For 11 single layers that contain selenium, we calculated the electron affinity, band gap and ionisation energy with HSEsol, using VASP 6.6.1, and gathered the results in the table. Before these calculations, the structures had been relaxed with PBEsol.

```
crystal        electron affinity (eV)  band gap (eV)  ionisation energy (eV)
GeSnSe2S2                         5.5           1.05                     6.6
BiSbSe3                           5.0           1.06                     6.0
HfSe2                             4.9           1.12                     6.0
Hf6Te5SeS6                        4.8           0.87                     5.7
In2Sb6Te5Se6S                     4.8           0.89                     5.7
Sb2Se3                            4.6           1.44                     6.1
Sc2TeSe2                          4.4           1.73                     6.1
InSe                              4.1           2.50                     6.6
SnPHSe3                           3.8           2.00                     5.8
Ga2SeS                            3.5           3.06                     6.6
Ge4Se3S                           3.1           1.40                     4.5
```

The electron affinity generally moves against the band gap. Crystals with a larger band gap mostly show a smaller electron affinity, even if not all of them do. The trend does not hold for InSe and Ge4Se3S. With 2.50 eV against 1.40 eV, InSe is the one whose band gap is larger, but its electron affinity is larger (4.1 eV against 3.1 eV). Of all the crystals here, Ga2SeS has the largest band gap (3.06 eV) and Hf6Te5SeS6 the smallest (0.87 eV).